Calculations with rSCAN in VASP supplied the mean nearest-neighbour distance, formation energy and band gap shown for the 8 crystals of space group P-4m2 in this table. The column of mean atomic masses is derived from the formulas and is independent of the calculations.

\begin{tabular}{lrrrr}
\hline
crystal & mean nearest-neighbour distance (Å) & formation energy (eV/atom) & band gap (eV) & mean atomic mass (u) \\
\hline
In2AsP & 2.586 & -0.37 & 0.50 & 84 \\
Al2SbAs & 2.536 & -0.42 & 1.03 & 63 \\
NiPdPt2Si2 & 2.415 & -0.64 & 0.00 & 102 \\
Zn3HgS4 & 2.365 & -0.78 & 1.56 & 66 \\
InBP2 & 2.179 & -0.02 & 0.47 & 47 \\
AlBP2 & 2.117 & -0.35 & 0.95 & 25 \\
GaBP2 & 2.111 & -0.27 & 0.68 & 36 \\
B2AsN & 1.781 & 0.03 & 0.16 & 28 \\
\hline
\end{tabular}

No crystal here exceeds In2AsP in mean nearest-neighbour distance, and none falls below B2AsN, whose value of 1.781 Å compares with 2.586 Å for In2AsP. On the whole, the mean nearest-neighbour distance follows the mean atomic mass. Where the mean atomic mass is higher, the mean nearest-neighbour distance is usually larger too. Not every pair follows it, however. For NiPdPt2Si2 the mean atomic mass is 102 u and for In2AsP it is 84 u, so NiPdPt2Si2 has the higher mean atomic mass, but its mean nearest-neighbour distance of 2.415 Å is smaller than the 2.586 Å found for In2AsP. Replacing one element by the next one down its group does not change the mean nearest-neighbour distance in a single direction: AlBP2 2.117 Å, GaBP2 2.111 Å, InBP2 2.179 Å.